### Calculated values of volume per atom and Drude plasma energy for crystals that contain nickel

The table lists the volume per atom and Drude plasma energy of 12 crystals that contain nickel, calculated with r2SCAN in the unnamed code.

| crystal | volume per atom (Å³) | Drude plasma energy (eV) |
|---|---|---|
| InNi3N (Pm-3m) | 11.30 | 3.011 |
| Ni2Ru2SiGe (P4mm) | 12.67 | 3.168 |
| Sr2NiCuAs2 (P-6m2) | 21.92 | 3.250 |
| NiSnSb (Pmn2_1) | 20.78 | 4.927 |
| BaNi2P2 (I4/mmm) | 18.35 | 4.968 |
| NiGe (P6/mmm) | 13.91 | 5.016 |
| In2Ni3Ag (P6/mmm) | 16.68 | 5.135 |
| Al3NiPtRu (P4mm) | 13.13 | 5.348 |
| NiPdSi4 (P4/mmm) | 14.46 | 5.425 |
| Al3NiAg2 (P4/mmm) | 14.63 | 6.138 |
| NiAuSn4 (P4/mmm) | 22.68 | 6.607 |
| Al3Ni2Pt (P4/mmm) | 12.65 | 6.769 |

- Among these crystals, the Drude plasma energy reached its maximum of 6.769 eV for Al3Ni2Pt and its minimum of 3.011 eV for InNi3N.
- No clear relation between the Drude plasma energy and the volume per atom was found in this table.
- For NiSnSb and NiGe, the Drude plasma energy was almost equal, 4.927 eV versus 5.016 eV, while the volume per atom was 20.78 Å³ for NiSnSb and 13.91 Å³ for NiGe.